## Values of work function and mean nearest-neighbour distance for films that contain lanthanum

Each of the 18 films that contain lanthanum below is given with its work function and mean nearest-neighbour distance. These were calculated with PBE in VASP.

| crystal | crystal structure | film | work function (eV) | mean nearest-neighbour distance (Å) |
|---|---|---|---|---|
| LaSe(001) | rock salt | 15.3 Å | 2.5 | 3.00 |
| La2CeSn9(111) | – | 8 Å, La at the surface | 3.8 | 3.31 |
| LaLuN2(001) | – | 10 Å, La at the surface | 1.8 | 2.33 |
| LaLuSb2(001) | – | 13 Å, Lu at the surface | 4.4 | 3.11 |
| CaLaSb4(010) | – | 9 Å, La at the surface | 3.7 | 3.02 |
| LaZn(110) | CsCl type | 13.3 Å | 3.1 | 3.18 |
| LaIr2As2(100) | P4/nmm | 6.5 Å | 3.9 | 2.60 |
| LaScSb2(001) | – | 13 Å, Sc at the surface | 4.5 | 3.04 |
| LaCuSbO(100) | P4/nmm | 8.2 Å | 2.9 | 2.41 |
| LaNi2As2(100) | P4/nmm | 4.3 Å | 4.0 | 2.46 |
| La2CuSi(110) | P4/mmm | 5.1 Å | 2.9 | 2.92 |
| LaNiBN(100) | P4/nmm | 3.8 Å | 2.7 | 1.83 |
| LaBi(001) | rock salt | 16.6 Å | 3.7 | 3.29 |
| SrLaI4(001) | – | 9 Å, I at the surface | 2.5 | 3.27 |
| LaCuSb2(100) | P4/nmm | 6.6 Å | 4.0 | 2.85 |
| KLaAl8(010) | C2/m | 4.4 Å | 3.6 | 2.80 |
| La3ZnAl2Ga3(100) | – | 13 Å, Zn at the surface | 3.1 | 2.85 |
| La4BiSb(100) | I4mm | 9.4 Å | 2.8 | 3.29 |

Knowing the work function of a crystal here says little about its mean nearest-neighbour distance. The work function ranges from 1.8 eV for LaLuN2(001) to 4.5 eV for LaScSb2(001).